# Calculated Young's modulus and Poisson's ratio of crystals that contain beryllium

This memo covers 16 crystals that contain beryllium. Their Young's modulus and Poisson's ratio were calculated with UPET using PET-MAD-S 1.6, and the results are tabulated below.

\begin{tabular}{lrrr}
\hline
crystal & structure & Young's modulus (GPa) & Poisson's ratio \\
\hline
BeAuSb & P6\_3mc & 42.6 & 0.40 \\
BaBeS4 & P2\_1/c & 56.5 & 0.31 \\
LiBeSb & P6\_3/mmc & 63.7 & 0.24 \\
BeCuSn2As4 & I-4 & 77.1 & 0.30 \\
ZnBePb2As4 & Ama2 & 81.7 & 0.26 \\
Be3CdHgSe5 & Imm2 & 82.6 & 0.28 \\
Zn6BeHgS8 & P3m1 & 83.0 & 0.31 \\
Be2PbP2 & P-3m1 & 97.3 & 0.27 \\
Be6Te5S & Cm & 104.2 & 0.21 \\
BeGeAs2 & P3m1 & 114.7 & 0.22 \\
KBeN & Cmce & 115.7 & 0.18 \\
ZnBeGeSnP4 & Aem2 & 115.8 & 0.24 \\
ZnBeGeSnP4 & Ama2 & 116.6 & 0.23 \\
Be2SiSnAs4 & I-4 & 119.1 & 0.22 \\
BeGeAsP & I2\_12\_12\_1 & 135.4 & 0.20 \\
MgBe7C4 & P-43m & 322.6 & 0.18 \\
\hline
\end{tabular}

There is a general tendency for the Young's modulus to be lower where the Poisson's ratio is higher. This does not hold for every pair. Zn6BeHgS8 has the higher Poisson's ratio (0.31 against 0.24 for LiBeSb), yet its Young's modulus is higher: 83.0 GPa against 63.7 GPa. The Young's modulus ranges from 42.6 GPa for BeAuSb to 322.6 GPa for MgBe7C4.